Computed density and elastic constant C13 for crystals of two elements

For 8 crystals of two elements, the density and elastic constant C13 were calculated in UPET with PET-OMat-S, and the table collects the results.

```
crystal         density (g/cm³)  C13 (GPa)
WN (wurtzite)            13.749     179.57
Ni3Au5 (P4mm)            15.848     147.04
TaC (WC type)            13.795     136.60
Mn2Ni (I4/mmm)            8.244      99.69
TiO2 (P3_121)             2.185      66.68
MgCd3 (P-6m2)             6.738      36.13
SiPb3 (P6_3mc)            7.346      32.17
SiO2 (P3_121)             2.501      15.03
```

The elastic constant C13 ranged from 15.03 GPa for SiO2 to 179.57 GPa for WN. As a tendency, crystals with a higher density also showed a higher elastic constant C13. One exception was SiPb3: its density was higher than that of TiO2 (7.346 g/cm³ against 2.185 g/cm³), yet its elastic constant C13 was lower (32.17 GPa against 66.68 GPa).